## Table of density of states near the Fermi level and defect formation energy across point defects in crystals that contain tellurium

The following table gives calculated density of states near the Fermi level and defect formation energy for 13 point defects in crystals that contain tellurium. The calculations used rev-vdW-DF2 and were carried out in Quantum ESPRESSO 7.5.

```
crystal	crystal structure	defect	DOS within 0.4 eV of the Fermi level (states/eV per atom)	defect formation energy (eV)
PtMoTe4	P-6m2	Te vacancy (next to 3 Mo), cell of 23 atoms	0.59	3.168
TaWTe4	P-6m2	W interstitial, cell of 25 atoms	0.54	2.548
HfNbTe4	P-6m2	Te-on-Nb antisite, cell of 24 atoms	0.53	1.997
PtTe	R-3m	Pt vacancy, cell of 27 atoms	0.50	1.872
PdPtTe2	R3m	Pd interstitial, cell of 29 atoms	0.49	0.054
TiMoTe4	P-6m2	Mo-on-Ti antisite, +1.5% biaxial strain in the (0001) plane, cell of 24 atoms	0.45	1.623
AlBiSb2Te5	P3m1	Te vacancy (site 3 of 5), cell of 35 atoms	0.42	1.345
TaWTeS3	P3m1	W-on-S antisite (site 2 of 3), cell of 24 atoms	0.41	4.367
Sc2GaAuTe5	P3m1	Sc-on-Au antisite, cell of 36 atoms	0.37	-3.126
GaGe2SbTe5	P3m1	Ge-on-Ga antisite, cell of 36 atoms	0.35	0.216
HfTe2	CdI2 type	F interstitial, −2.4% biaxial strain in the (0001) plane, cell of 28 atoms	0.30	-2.124
NbMoTe4	P-6m2	Te vacancy (next to 3 Nb), cell of 23 atoms	0.29	2.084
Hf2Te2SeS	P3m1	Hf vacancy (3-fold site), cell of 23 atoms	0.24	4.449
```

Of the crystals listed, the Te vacancy in PtMoTe4 has the highest density of states near the Fermi level (0.59 states/eV per atom) and the Hf vacancy in Hf2Te2SeS has the lowest density of states near the Fermi level (0.24 states/eV per atom). Knowing the defect formation energy of a crystal in this set does not tell you much about its density of states near the Fermi level.